This table holds calculated formation energy, Young's modulus, maximum zone-centre phonon frequency without LO shift and elastic constant C13 for 10 crystals of space group P4/mmm. The calculations used PBE as implemented in SIESTA 5.4.2.

```
crystal  formation energy (eV/atom)  Young's modulus (GPa)  max. phonon at Γ, no LO shift (cm⁻¹)  C13 (GPa)
Rb5ICl4                       -1.98                   14.4                                 164.0       5.34
Ca2AsH                        -0.98                   74.7                                 794.4       8.57
ScInN2                        -0.92                  274.0                                 490.1     114.49
TaCo2Rh                       -0.32                  349.2                                 246.4     182.47
Al3Co                         -0.26                   92.1                                 319.5      66.71
HgRu2Si                       -0.22                  216.5                                 322.9     140.53
TaCo2Ru                       -0.20                  326.1                                 226.1     189.28
Mg4GeSn                       -0.20                   76.4                                 313.9      26.59
FeNi                          -0.08                  227.5                                 319.5     159.81
NiRu                           0.16                  307.7                                 231.3     204.26
```

Of all entries, NiRu shows the highest elastic constant C13 (204.26 GPa) and Rb5ICl4 the lowest elastic constant C13 (5.34 GPa). Where the elastic constant C13 is higher, the Young's modulus is usually higher too. NiRu has a higher elastic constant C13 than TaCo2Rh (204.26 GPa against 182.47 GPa). Its Young's modulus is nevertheless lower: 307.7 GPa against 349.2 GPa.